Crystals of two elements: minimum optical phonon frequency and Debye temperature

The table below lists the minimum optical phonon frequency and Debye temperature of 13 crystals of two elements, all calculated with PBEsol in VASP.

| crystal | min. optical phonon at Γ (cm⁻¹) | elastic Debye temperature (K) |
|---|---|---|
| B6Bi (R-3m) | 117.8 | 667.78 |
| MgAl (P4/mmm) | 204.3 | 476.75 |
| W2Mo (I4/mmm) | 149.7 | 396.81 |
| Li3Sb (Fm-3m) | 179.6 | 361.47 |
| SiS2 (P4_12_12) | 57.6 | 350.74 |
| Pt4Mo (I4/m) | 118.8 | 346.31 |
| AgMo (P2_1/m) | 97.2 | 333.67 |
| LiPt3 (Cu3Au type) | 120.3 | 326.24 |
| Ti2Cd (I4/mmm) | 108.6 | 306.48 |
| PbO2 (Pbcn) | 77.2 | 288.68 |
| SrMg2 (P6_3/mmc) | 63.1 | 281.00 |
| SrPd2 (cubic Laves) | 83.3 | 262.82 |
| Al2Cd (CdI2 type) | 60.2 | 229.77 |

There is a general tendency in the table for a higher minimum optical phonon frequency to go along with a higher Debye temperature. One exception is Ti2Cd. Its minimum optical phonon frequency of 108.6 cm⁻¹ is higher than the 57.6 cm⁻¹ of SiS2, but its Debye temperature, at 306.48 K, is lower than that of SiS2, at 350.74 K. Likewise, when Li3Sb is compared with B6Bi, the minimum optical phonon frequency is higher for Li3Sb (179.6 cm⁻¹, against 117.8 cm⁻¹ for B6Bi), but the Debye temperature of Li3Sb is lower than that of B6Bi, with 361.47 K against 667.78 K.